We calculate the density of states near the Fermi level and Fermi velocity of 7 crystals of two elements with HISS+SOC in the unnamed code, and the following table reports the results. Before these calculations, we relax the crystal structures with r2SCAN. The formula of each crystal fixes its mean atomic mass, so this column is not a computed result.

| crystal | DOS within 0.2 eV of the Fermi level (states/eV per atom) | mean Fermi velocity (×10⁵ m/s) | mean atomic mass (u) |
|---|---|---|---|
| CuPt3 (Cmmm) | 0.537 | 6.209 | 162 |
| IrRu (R-3m) | 0.671 | 8.251 | 147 |
| RhIr (R-3m) | 0.696 | 7.789 | 148 |
| NiIr (R-3m) | 0.700 | 5.704 | 125 |
| PtIr (R-3m) | 0.933 | 5.496 | 194 |
| Pt3Rh (Cmmm) | 0.968 | 3.826 | 172 |
| PdPt3 (Cmmm) | 1.060 | 4.007 | 173 |

Crystals with a higher density of states near the Fermi level mostly have a lower Fermi velocity. IrRu and CuPt3 depart from the trend. With a density of states near the Fermi level of 0.671 states/eV per atom, IrRu exceeds CuPt3 (0.537 states/eV per atom), yet the Fermi velocity of IrRu, 8.251 ×10⁵ m/s, is higher than that of CuPt3, 6.209 ×10⁵ m/s. For the Fermi velocity, IrRu marks the upper end of the table at 8.251 ×10⁵ m/s, and Pt3Rh marks the lower end at 3.826 ×10⁵ m/s.